# Calculated maximum atomic spin moment, gap between filled and empty levels and maximum shift of a host atom of point defects in crystals that contain nitrogen

This table lists 8 point defects in crystals that contain nitrogen with their maximum atomic spin moment, gap between filled and empty levels and maximum shift of a host atom. All values were calculated with PBEsol in VASP 6.6.1.

```
crystal    crystal structure                                               defect  max. spin moment of an atom (μB)  gap between filled and empty levels (eV)  max. shift of a host atom (Å)
Si3Ge3N8                 P-6           N vacancy (next to 3 Si), cell of 27 atoms                              0.10                                     0.000                            0.1
Y2AlN3                    R3   N vacancy (next to 1 Al and 3 Y), cell of 23 atoms                              0.13                                     0.000                            0.1
Ga2InN3                I-4m2                         In vacancy, cell of 29 atoms                              0.41                                     0.099                            0.1
Li12WMoN8              P-4m2  N vacancy (next to 6 Li and 1 Mo), cell of 43 atoms                              0.34                                     0.143                            0.1
AlN              zinc blende                         Al vacancy, cell of 31 atoms                              0.42                                     0.655                            0.2
Hf2N2O                I4/mmm                     N interstitial, cell of 26 atoms                              0.37                                     0.606                            0.4
Ba2H3NO6               P-62m                         Ba vacancy, cell of 23 atoms                              0.23                                     0.000                            0.5
NaH2N                   Fddd                          H vacancy, cell of 31 atoms                              0.57                                     0.437                            0.8
```

On the whole, maximum atomic spin moment follows gap between filled and empty levels: where the gap between filled and empty levels is larger, the maximum atomic spin moment tends to be larger. For the N vacancy in Li12WMoN8 and the In vacancy in Ga2InN3 the tendency is reversed: gap between filled and empty levels 0.143 eV against 0.099 eV, maximum atomic spin moment 0.34 μB against 0.41 μB, so the N vacancy in Li12WMoN8 has the larger gap between filled and empty levels but the smaller maximum atomic spin moment.